## Computed volume per atom and density of selected crystals of two elements

This table lists the volume per atom and density of 8 crystals of two elements, calculated with PBE in VASP 6.6.1. Unlike the other columns, the mean atomic mass is obtained from the formula alone. As is usual for PBE, the volumes here are expected to be slightly larger than measured, and the densities slightly lower.

| crystal | volume per atom (Å³) | density (g/cm³) | mean atomic mass (u) |
|---|---|---|---|
| TaMo3 (Cu3Au type) | 16.8 | 11.6 | 117 |
| ScIn3 (Cu3Au type) | 23.4 | 6.9 | 97 |
| Sc3Re (P6/mmm) | 20.3 | 6.6 | 80 |
| TaSi2 (F-43m) | 17.2 | 7.6 | 79 |
| NbCu (rock salt) | 16.8 | 7.7 | 78 |
| BTe (NiAs type) | 16.9 | 6.8 | 69 |
| TiSe (NiAs type) | 17.3 | 6.1 | 63 |
| Mg4S (I-43m) | 24.2 | 1.8 | 26 |

As a tendency, the volume per atom is smaller for crystals whose density is higher. ScIn3 and TiSe run against the tendency: with a density of 6.9 g/cm³ against 6.1 g/cm³, ScIn3 has the higher density, whereas its volume per atom, 23.4 Å³ against 17.3 Å³, is larger. That ScIn3 is denser than TiSe while having more volume per atom is explained by the mass of its atoms. On average they weigh 97 u, against 63 u in TiSe. ScIn3 and BTe differ little in the density, at 6.9 g/cm³ and 6.8 g/cm³, but their volume per atom, 23.4 Å³ and 16.9 Å³, is distinctly different.